Substitution energy, change in volume per atom and density of states near the Fermi level across a set of silicon-doped crystals

For 8 silicon-doped crystals we list here the substitution energy, change in volume per atom and density of states near the Fermi level, which were obtained from calculations with PBEsol, carried out in the unnamed code.

```
crystal  crystal structure                                                               defect  substitution energy (eV)  change in volume (%)  DOS within 0.4 eV of the Fermi level (states/eV per atom)
WB4                   Immm  Si-doped, +1.5% biaxial strain in the (001) plane, cell of 40 atoms                       1.0                   0.7                                                       0.12
AlCu                  C2/m                                           Si-doped, cell of 30 atoms                       0.5                  −0.5                                                       0.21
AlPt3               I4/mcm                                           Si-doped, cell of 32 atoms                       0.8                  −0.1                                                       0.48
TiAl4Mo               Amm2                                           Si-doped, cell of 36 atoms                      −0.1                  −0.4                                                       0.60
RuO2              P4_2/mnm                                           Si-doped, cell of 24 atoms                       4.8                   5.0                                                       0.66
Al3Ni                 Cmmm                                           Si-doped, cell of 32 atoms                       0.0                  −0.6                                                       0.42
AlCo             CsCl type                                           Si-doped, cell of 32 atoms                      −0.1                  −0.6                                                       0.56
AlPt                 P2_13                                           Si-doped, cell of 32 atoms                       0.7                  −0.2                                                       0.12
```

In this table the density of states near the Fermi level does not follow the substitution energy in any evident manner. The energies of the defects, all of them neutral, are stated for atoms exchanged with the pure elements.